For this table I ran VASP with rev-vdW-DF2 on 6 crystals that contain phosphorus and took their density, mean nearest-neighbour distance and Poisson's ratio from the output. The column with the mean atomic mass is taken from the formula, not from the calculations.

<table>
<tr><th>crystal</th><th>structure</th><th>density (g/cm³)</th><th>mean nearest-neighbour distance (Å)</th><th>Poisson's ratio</th><th>mean atomic mass (u)</th></tr>
<tr><td>AsP</td><td>R3m</td><td>4.558</td><td>2.4485</td><td>0.183</td><td>52.9</td></tr>
<tr><td>AsP</td><td>Cmc2_1</td><td>4.194</td><td>2.3937</td><td>0.242</td><td>52.9</td></tr>
<tr><td>AsP3</td><td>R-3m</td><td>3.836</td><td>2.3349</td><td>0.200</td><td>42.0</td></tr>
<tr><td>GaP</td><td>P-6m2</td><td>3.588</td><td>2.2645</td><td>0.269</td><td>50.3</td></tr>
<tr><td>BP</td><td>wurtzite</td><td>2.968</td><td>1.9601</td><td>0.128</td><td>20.9</td></tr>
<tr><td>P2O3</td><td>Fd-3m</td><td>2.199</td><td>1.6706</td><td>0.246</td><td>22.0</td></tr>
</table>

The ranking by density and the ranking by mean nearest-neighbour distance are identical for every crystal in the table.